This entry lists 8 crystals of space group Pmma together with their transverse speed of sound and formation energy, which I obtained from PET-OMAD-S calculations in UPET 0.3.1. The mean atomic mass is not a result of the calculations. It follows directly from the formula.

```json
[
  {"crystal": "PtMo", "transverse speed of sound (km/s)": 2.952, "formation energy (eV/atom)": -0.356, "mean atomic mass (u)": 146},
  {"crystal": "SiSn", "transverse speed of sound (km/s)": 2.339, "formation energy (eV/atom)": 0.137, "mean atomic mass (u)": 73},
  {"crystal": "ZrHfV2Re2", "transverse speed of sound (km/s)": 1.897, "formation energy (eV/atom)": -0.328, "mean atomic mass (u)": 124},
  {"crystal": "VPt", "transverse speed of sound (km/s)": 2.844, "formation energy (eV/atom)": -0.584, "mean atomic mass (u)": 123},
  {"crystal": "SiGe", "transverse speed of sound (km/s)": 3.383, "formation energy (eV/atom)": 0.010, "mean atomic mass (u)": 50},
  {"crystal": "NbPt", "transverse speed of sound (km/s)": 2.576, "formation energy (eV/atom)": -0.654, "mean atomic mass (u)": 144},
  {"crystal": "TaPt", "transverse speed of sound (km/s)": 2.358, "formation energy (eV/atom)": -0.661, "mean atomic mass (u)": 188},
  {"crystal": "CaZrIr4", "transverse speed of sound (km/s)": 2.383, "formation energy (eV/atom)": -0.550, "mean atomic mass (u)": 150}
]
```

The highest transverse speed of sound here belongs to SiGe, at 3.383 km/s. At the other end is ZrHfV2Re2, with 1.897 km/s. Knowing the mean atomic mass of a crystal in this table tells me little about its transverse speed of sound.